Listed below are 11 point defects in crystals that contain germanium together with their substitution energy, distance to the site's neighbours and change in volume per atom. These values were obtained from calculations with MACE-MPA-0 performed in MACE.

```
crystal,crystal structure,defect,substitution energy (eV),mean distance to neighbours (Å),change in volume (%)
CuAgHgGeTe4,I-4,"Na-doped, cell of 40 atoms",-1.0,3.05,0.3
SiGe3Sn2,P3m1,"In-doped, cell of 36 atoms",0.1,2.78,-0.3
Ge3Sn,P-3m1,"Sb-doped, cell of 32 atoms",0.3,2.76,1.5
SiGe6C,P3m1,"Bi-doped, cell of 32 atoms",1.0,2.63,2.5
Zn3Pt3Ge2,Pm,"Al-doped, cell of 32 atoms",-0.9,2.60,0.1
Co4Si3Ge,R3,"Ni-doped, cell of 32 atoms",0.2,2.57,0.2
Si5Ge6Sn,Pm,"Al-doped, cell of 24 atoms",0.1,2.49,1.1
MgGeN2,Pna2_1,"P-doped, cell of 32 atoms",1.9,2.32,3.6
GeO2,Pbcn,"Se-doped, cell of 24 atoms",6.0,2.30,9.6
Ge3N4,P6_3/m,"Fe-doped, cell of 42 atoms",1.8,1.87,0.4
Zn4Si3GeN8,P1,"O-doped, cell of 32 atoms",-1.9,1.78,0.7
```

Among these crystals, In-doped SiGe3Sn2 had the smallest change in volume per atom (−0.3 %) and Se-doped GeO2 the largest (9.6 %). On the whole, the change in volume per atom increased with the substitution energy, so that crystals with a higher substitution energy mostly had a larger change in volume per atom. A comparison of In-doped SiGe3Sn2 and O-doped Zn4Si3GeN8 gave a contrary result: In-doped SiGe3Sn2 had a higher substitution energy (0.1 eV, against −1.9 eV for O-doped Zn4Si3GeN8), but its change in volume per atom was smaller (−0.3 %, against 0.7 %). The defects were treated as neutral, and their energies referred to atoms exchanged with the pure elements.